## The band gap and ionisation energy of films that contain nitrogen

In the table I have put together the band gap and ionisation energy of 18 films that contain nitrogen. I calculated every value myself in SIESTA 5.4.2 at the RPBE level. For the geometry of each crystal I used structures relaxed earlier with PBEsol.

```
crystal,crystal structure,film,band gap (eV),ionisation energy (eV)
Al5AsP2N2(11-20),R3m,7.1 Å,1.381,5.02
YScN2(010),C2/m,8.3 Å,0.314,2.30
ZnSnN2(11-20),P3m1,3.4 Å,1.098,5.15
Si3N4(0001),P6_3/m,4.4 Å,1.227,5.69
In4AsP2N(11-20),R3m,4.0 Å,1.798,5.15
YSc2InN4(100),I4/mmm,11.6 Å,0.969,3.35
GaInN2(11-20),P3m1,5.0 Å,0.739,4.95
BN(110),zinc blende,8.9 Å,2.346,6.53
Y2AlInN4(11-20),P3m1,7.2 Å,1.400,3.38
Sn3N4(0001),P6_3/m,3.4 Å,1.412,5.77
Ta3N5(001),Cmcm,10.2 Å,1.200,4.30
Al2GaN3(100),Cmc2_1,14.1 Å,2.953,5.72
AlN(110),zinc blende,9.3 Å,2.766,5.52
MgGeN2(11-20),P3m1,8.0 Å,0.838,4.53
ScInN2(010),Pna2_1,7.0 Å,1.680,3.99
Sc2AlN3(010),C2/c,13.9 Å,0.479,3.58
ZnSiN2(11-20),R-3m,7.1 Å,0.394,4.14
ZnGeN2(010),P2_1/c,15.9 Å,1.697,5.65
```

At the top of the range for ionisation energy is BN(110) with 6.53 eV, and at the bottom is YScN2(010) with 2.30 eV. Crystals with a higher ionisation energy mostly have a larger band gap as well, though this is a tendency and not a strict rule. An example that breaks the pattern is ZnSnN2(11-20) compared with ScInN2(010). Its ionisation energy (5.15 eV) is higher than that of ScInN2(010) (3.99 eV), and still its band gap (1.098 eV) is smaller than the 1.680 eV of ScInN2(010). A further exception in my data is GaInN2(11-20) compared with Y2AlInN4(11-20). Although the ionisation energy of GaInN2(11-20) is higher (4.95 eV, against 3.38 eV for Y2AlInN4(11-20)), its band gap is smaller, at 0.739 eV compared with 1.400 eV.